# Point defects in crystals that contain germanium, distance to the site's neighbours and maximum gap near the Fermi level

The table lists distance to the site's neighbours and maximum gap near the Fermi level for 13 point defects in crystals that contain germanium, calculated with PBEsol in GPAW 26.7.0.

```
crystal    crystal structure                                                                defect  mean distance to neighbours (Å)  max. gap near the Fermi level (eV)
SiGeO4                  Cmmm                        6.25% N, +2% biaxial strain in the (001) plane                             1.88                                 1.7
GeO2                  P3_221                                                               5.56% N                             1.85                                 1.6
GeS2                       –                                                         25% Ga, sheet                             2.29                                 1.4
Ge4P2BrCl                  –                                      S-doped, sheet, cell of 32 atoms                             2.32                                 1.1
GeAs                       –                                                       16.7% Al, sheet                             2.51                                 1.1
Ge3N4                 P6_3/m                                                               12.5% C                             1.89                                 0.9
Ge2Bi2Se5                  –                                                          5% Br, sheet                             3.04                                 0.5
Si3Ge                    R3m  Sb-doped, +1.5% biaxial strain in the (0001) plane, cell of 28 atoms                             2.58                                 0.5
Si7Ge                     Cm                                             P-doped, cell of 32 atoms                             2.33                                 0.4
GeSnSe2S2                  –                                                       16.7% Ga, sheet                             2.55                                 0.3
SiGe             zinc blende                                                              12.5% Ga                             2.42                                 0.3
Si5Ge3                    Pm                                                                 5% As                             2.47                                 0.2
Si2Ge3Sn                Imm2                                            Sb-doped, cell of 30 atoms                             2.67                                 0.2
```

The distance to the site's neighbours of GeS2 with 25% Ga (2.29 Å) is close to that of P-doped Si7Ge (2.33 Å). Their maximum gaps near the Fermi level differ clearly: 1.4 eV against 0.4 eV. Crystals with a larger distance to the site's neighbours mostly have a smaller maximum gap near the Fermi level. The tendency does not hold for Ge2Bi2Se5 with 5% Br and Si5Ge3 with 5% As. Although the distance to the site's neighbours of Ge2Bi2Se5 with 5% Br (3.04 Å) is larger than that of Si5Ge3 with 5% As (2.47 Å), its maximum gap near the Fermi level (0.5 eV) is larger than that of Si5Ge3 with 5% As (0.2 eV).